## Computed band gaps of crystals of space group Pnma

Here are band gaps for 8 crystals of space group Pnma. The calculations used LDA and were carried out in the unnamed plane-wave code. Mean atomic masses were not calculated by the method. They are taken from the formula.

| crystal | band gap (eV) | mean atomic mass (u) |
|---|---|---|
| BaBr2 | 3.9 | 99.0 |
| HfO2 | 3.2 | 70.2 |
| ZrO2 | 2.8 | 41.1 |
| TiO2 | 2.6 | 26.6 |
| Cs2S | 2.3 | 99.3 |
| NbBr5 | 1.4 | 82.1 |
| Zr3N4 | 1.0 | 47.1 |
| Ni2Si | 0.0 | 48.5 |

The band gap ranges from 0.0 eV for Ni2Si to 3.9 eV for BaBr2. Sorting by band gap gives no clear order in mean atomic mass. The series TiO2 2.6 eV, ZrO2 2.8 eV, HfO2 3.2 eV replaces one element by the next one down its group. Each step raises the band gap.